The table below lists elastic constant C44, mean nearest-neighbour distance and Poisson's ratio for 12 crystals that contain magnesium, calculated with MACE-MPA-0 in MACE 0.3.16.

\begin{tabular}{lrrrr}
\hline
crystal & structure & C44 (GPa) & mean nearest-neighbour distance (Å) & Poisson's ratio \\
\hline
MgNi2Sn & Heusler & 77.43 & 2.67 & 0.3207 \\
Mg2ZnCdO4 & R-3m & 58.37 & 2.17 & 0.2982 \\
LiMg2Hg & Heusler & 38.99 & 2.93 & 0.2964 \\
MgZn2Se3 & P-3m1 & 33.43 & 2.69 & 0.2783 \\
Li2MgPb & Heusler & 31.88 & 2.97 & 0.2653 \\
SrMgS2 & P4/mmm & 30.91 & 2.86 & 0.2360 \\
KMg9Co2 & P6/mmm & 27.25 & 2.76 & 0.2842 \\
BaSrMg4Bi4 & P-3m1 & 24.00 & 3.08 & 0.2517 \\
MgZn2HgTe4 & P-4m2 & 21.58 & 2.74 & 0.3192 \\
Mg3Te2Se & I-4m2 & 18.70 & 2.71 & 0.3441 \\
MgTaO3 & cubic perovskite & 18.34 & 2.16 & 0.3881 \\
Li2MgPb & P6\_3/mmc & 13.26 & 2.85 & 0.2380 \\
\hline
\end{tabular}

Mean nearest-neighbour distance generally runs against Poisson's ratio: crystals whose Poisson's ratio is higher mostly have a smaller mean nearest-neighbour distance. Mg3Te2Se and Mg2ZnCdO4 do not fit this pattern. Poisson's ratio is higher for Mg3Te2Se (0.3441 against 0.2982), while its mean nearest-neighbour distance is larger (2.71 Å against 2.17 Å). The largest mean nearest-neighbour distance in the table belongs to BaSrMg4Bi4 at 3.08 Å, the smallest to MgTaO3 at 2.16 Å. Mg2ZnCdO4 and LiMg2Hg have nearly the same Poisson's ratio, 0.2982 and 0.2964, but clearly different mean nearest-neighbour distance: 2.17 Å against 2.93 Å.